A table of maximum atomic spin moment and gap between filled and empty levels for point defects in crystals that contain germanium

The following table gives 8 point defects in crystals that contain germanium together with their maximum atomic spin moment and gap between filled and empty levels, as obtained from HSE06 calculations run in the unnamed code. Before these calculations, the structures had been relaxed with another method, PBE.

| crystal | crystal structure | defect | max. spin moment of an atom (μB) | gap between filled and empty levels (eV) |
|---|---|---|---|---|
| Si3Ge3N8 | Imm2 | Ga-doped, cell of 28 atoms | 0.1 | 0.00 |
| Si2GeSnO8 | Cmmm | Si vacancy, cell of 23 atoms | 0.7 | 0.45 |
| SiGeSn2O8 | Cmm2 | Bi-doped, cell of 48 atoms | 0.1 | 0.42 |
| Ge5SnN8 | Pm | Ge vacancy (site 1 of 5), cell of 27 atoms | 0.6 | 0.65 |
| GeSnO4 | P2_1/c | Sn vacancy, cell of 35 atoms | 0.7 | 0.73 |
| Si2GeO6 | C2 | Si vacancy, cell of 35 atoms | 0.8 | 2.75 |
| SiGeO4 | P2_1/c | Cr-doped, cell of 48 atoms | 1.7 | 1.90 |
| Mg2TiGeO6 | R3 | F-doped, cell of 40 atoms | 0.6 | 0.90 |

If you sort the table by maximum atomic spin moment, you will find that a larger maximum atomic spin moment generally means a larger gap between filled and empty levels. Not every pair follows this pattern. Compare the Si vacancy in Si2GeSnO8 and F-doped Mg2TiGeO6: the Si vacancy in Si2GeSnO8 has the larger maximum atomic spin moment, 0.7 μB to 0.6 μB, and still its gap between filled and empty levels, 0.45 eV, is smaller than the 0.90 eV of F-doped Mg2TiGeO6.